## The distance to the site's neighbours and change in volume per atom of point defects in crystals that contain ruthenium

The table lists the distance to the site's neighbours and change in volume per atom of 18 point defects in crystals that contain ruthenium. All values were calculated with MACE-MPA-0 in MACE.

<table>
<tr><th>crystal</th><th>crystal structure</th><th>defect</th><th>mean distance to neighbours (Å)</th><th>change in volume (%)</th></tr>
<tr><td>HfIrRu2O8</td><td>Immm</td><td>N-doped, cell of 24 atoms</td><td>1.981</td><td>0.354</td></tr>
<tr><td>Sr2HfRuO6</td><td>I4/m</td><td>8.33% N</td><td>2.017</td><td>0.402</td></tr>
<tr><td>IrRu3O8</td><td>Pmmm</td><td>Fe-doped, cell of 24 atoms</td><td>2.033</td><td>-0.187</td></tr>
<tr><td>RuTeSe</td><td>Pmn2_1</td><td>P-doped, cell of 24 atoms</td><td>2.502</td><td>-0.971</td></tr>
<tr><td>AlRu2Mo</td><td>Heusler</td><td>Si-doped, cell of 32 atoms</td><td>2.557</td><td>-0.228</td></tr>
<tr><td>Co2Ni2Ru</td><td>R-3m</td><td>12.5% Mn</td><td>2.585</td><td>0.943</td></tr>
<tr><td>NbAlRu2</td><td>Heusler</td><td>Co-doped, cell of 32 atoms</td><td>2.656</td><td>-0.684</td></tr>
<tr><td>CoNiRu</td><td>P3m1</td><td>11.1% Au</td><td>2.656</td><td>1.319</td></tr>
<tr><td>CoRu2Sn</td><td>Heusler</td><td>Mn-doped, cell of 32 atoms</td><td>2.657</td><td>0.137</td></tr>
<tr><td>MnRu2Sb</td><td>Heusler</td><td>Fe-doped, cell of 32 atoms</td><td>2.690</td><td>-0.137</td></tr>
<tr><td>SrRuO3</td><td>Imma</td><td>K-doped, cell of 30 atoms</td><td>2.700</td><td>-0.361</td></tr>
<tr><td>RuSi</td><td>P2_13</td><td>12.5% Ir</td><td>2.710</td><td>0.125</td></tr>
<tr><td>Ru6WMo</td><td>P-6m2</td><td>Fe-doped, cell of 24 atoms</td><td>2.711</td><td>-0.797</td></tr>
<tr><td>RhRu9</td><td>P-6m2</td><td>2.78% Pd</td><td>2.715</td><td>0.184</td></tr>
<tr><td>PtRu2</td><td>Immm</td><td>Mn-doped, cell of 27 atoms</td><td>2.728</td><td>-0.061</td></tr>
<tr><td>TiNbRu2</td><td>P4/mmm</td><td>25% Ag, +1% biaxial strain in the (001) plane</td><td>2.791</td><td>0.097</td></tr>
<tr><td>Al4NiPtIrRu</td><td>Pmmm</td><td>Au-doped, cell of 32 atoms</td><td>2.829</td><td>0.586</td></tr>
<tr><td>Ti5Al10Ru</td><td>P4mm</td><td>10% Hf</td><td>2.842</td><td>0.845</td></tr>
</table>

In this table, the change in volume per atom and the distance to the site's neighbours show no clear relation.